For 9 crystals of space group P-3m1, the shear modulus, mean nearest-neighbour distance and bulk modulus were obtained from PET-OMat-S calculations in UPET and are collected in the following table.

| crystal | shear modulus (GPa) | mean nearest-neighbour distance (Å) | bulk modulus (GPa) |
|---|---|---|---|
| Mg2SnS3 | 40 | 2.686 | 64.20 |
| FeNi5 | 89 | 2.482 | 175.13 |
| Mn3CdTe4 | 12 | 2.890 | 37.26 |
| Mn3HgTe4 | 8 | 2.884 | 14.07 |
| HfTi2N3 | 147 | 2.168 | 252.30 |
| BaSrLi2Bi2 | 19 | 3.125 | 26.29 |
| ZrHfN2 | 141 | 2.271 | 236.51 |
| Mn3ZnTe4 | 12 | 2.855 | 39.03 |
| Sc2Al3Ni | 30 | 2.730 | 85.89 |

On the whole, crystals with a higher bulk modulus are found to have a smaller mean nearest-neighbour distance. This tendency does not hold for Mn3CdTe4 and Mn3HgTe4. Although Mn3CdTe4 has the higher bulk modulus of the two (37.26 GPa against 14.07 GPa), its mean nearest-neighbour distance, 2.890 Å, is larger than that of Mn3HgTe4, 2.884 Å. For the 3 crystals that contain tellurium, the bulk modulus averages 30.12 GPa, against 140.05 GPa for all other entries. In the series Mn3ZnTe4 39.03 GPa, Mn3CdTe4 37.26 GPa, Mn3HgTe4 14.07 GPa, only one element changes, moving down a group of the periodic table, and the bulk modulus decreases at each step. The highest bulk modulus in the table is found for HfTi2N3 (252.30 GPa), and the lowest for Mn3HgTe4 (14.07 GPa).